### Computed minimum direct gap and lattice parameter a of crystals of space group P3m1 that contain sulfur

The table lists the minimum direct gap and lattice parameter a of 10 crystals of space group P3m1 that contain sulfur, which we calculate with TPSS in VASP. The mean atomic mass does not come from the calculations but follows from the formula.

```
crystal     minimum direct gap (eV)  a (Å)  mean atomic mass (u)
MgZn2S3                        2.45   3.89                    42
Zn2SeS                         1.66   3.93                    60
Zn2CdS3                        1.57   3.93                    57
Mg3HgSe2S2                     1.26   4.19                    62
MgCd2Se2S                      1.06   3.93                    73
Cd2SeS                         0.90   4.30                    84
Mg2HgSeS2                      0.79   4.16                    65
Cd3TeSeS                       0.20   4.41                    96
Cd2HgSeS2                      0.16   4.27                    95
Zn2HgSeS2                      0.15   3.99                    79
```

Crystals with a higher mean atomic mass mostly have a larger lattice parameter a as well. One exception involves MgCd2Se2S and Mg3HgSe2S2. The mean atomic mass of MgCd2Se2S is higher (73 u against 62 u), but its lattice parameter a is smaller (3.93 Å against 4.19 Å).

The 4 crystals that contain zinc have a mean lattice parameter a of 3.94 Å, the others one of 4.21 Å. Cd3TeSeS shows the largest lattice parameter a in the table (4.41 Å), while MgZn2S3 shows the smallest (3.89 Å).

These results leave open whether all of the crystals can be made. Several exist only on paper.